# Mean nearest-neighbour distance, formation energy and transverse speed of sound of crystals that contain tellurium

Listed below are 8 crystals that contain tellurium together with their mean nearest-neighbour distance, formation energy and transverse speed of sound. The values come from rev-vdW-DF2 calculations performed in VASP 6.6.1.

```json
[
  {"crystal": "Sn3Te2Se", "structure": "P-3m1", "mean nearest-neighbour distance (Å)": 3.104, "formation energy (eV/atom)": -0.36, "transverse speed of sound (km/s)": 2.129},
  {"crystal": "Cd2TeSe", "structure": "P4/mmm", "mean nearest-neighbour distance (Å)": 2.946, "formation energy (eV/atom)": -0.35, "transverse speed of sound (km/s)": 1.898},
  {"crystal": "Ge2TeSe", "structure": "P4/mmm", "mean nearest-neighbour distance (Å)": 2.913, "formation energy (eV/atom)": -0.13, "transverse speed of sound (km/s)": 2.668},
  {"crystal": "KNaAl2Te4", "structure": "I422", "mean nearest-neighbour distance (Å)": 2.864, "formation energy (eV/atom)": -0.74, "transverse speed of sound (km/s)": 1.804},
  {"crystal": "GeSnTeS", "structure": "R3m", "mean nearest-neighbour distance (Å)": 2.806, "formation energy (eV/atom)": -0.31, "transverse speed of sound (km/s)": 2.105},
  {"crystal": "TiTe2", "structure": "Pa-3", "mean nearest-neighbour distance (Å)": 2.801, "formation energy (eV/atom)": -0.47, "transverse speed of sound (km/s)": 2.013},
  {"crystal": "CuTe", "structure": "rock salt", "mean nearest-neighbour distance (Å)": 2.733, "formation energy (eV/atom)": 0.01, "transverse speed of sound (km/s)": 1.743},
  {"crystal": "CuTe", "structure": "NiAs type", "mean nearest-neighbour distance (Å)": 2.718, "formation energy (eV/atom)": 0.00, "transverse speed of sound (km/s)": 1.565}
]
```

The transverse speeds of sound range from 1.565 km/s for CuTe (NiAs type) to 2.668 km/s for Ge2TeSe. A higher transverse speed of sound usually goes with a larger mean nearest-neighbour distance in this table. GeSnTeS and Cd2TeSe run counter to this tendency. GeSnTeS has the higher transverse speed of sound of the two, 2.105 km/s against 1.898 km/s, but a smaller mean nearest-neighbour distance, 2.806 Å against 2.946 Å. Of the crystals in the table, 3 contain selenium. Their mean transverse speed of sound is 2.232 km/s, while that of the rest is 1.846 km/s.